The table below lists the minimum direct gaps of 7 crystals that contain sulfur, as calculated with PBE+SOC in VASP 6.6.1. The crystal structures used here had previously been relaxed with PBEsol. The column of mean atomic mass is given for reference and follows from the formula alone.

\begin{tabular}{lrrr}
\hline
crystal & structure & minimum direct gap (eV) & mean atomic mass (u) \\
\hline
Be4CdSe4S & Imm2 & 2.3 & 49.64 \\
Be4HgSe4S & Imm2 & 1.7 & 58.46 \\
HgS & P3\_121 & 1.1 & 116.33 \\
Be4PbSe4S & Imm2 & 1.0 & 59.12 \\
BaPb3Se2S2 & R-3m & 0.5 & 122.62 \\
SrPb3Se2S2 & R-3m & 0.5 & 116.41 \\
Sn2Pb2SeS3 & Cm & 0.2 & 103.37 \\
\hline
\end{tabular}

In general, the minimum direct gap is smaller where the mean atomic mass is higher. Compare BaPb3Se2S2 and Sn2Pb2SeS3: the mean atomic mass is higher for BaPb3Se2S2 (122.62 u against 103.37 u), whereas the minimum direct gap of BaPb3Se2S2 is larger (0.5 eV against 0.2 eV). This does not follow the tendency.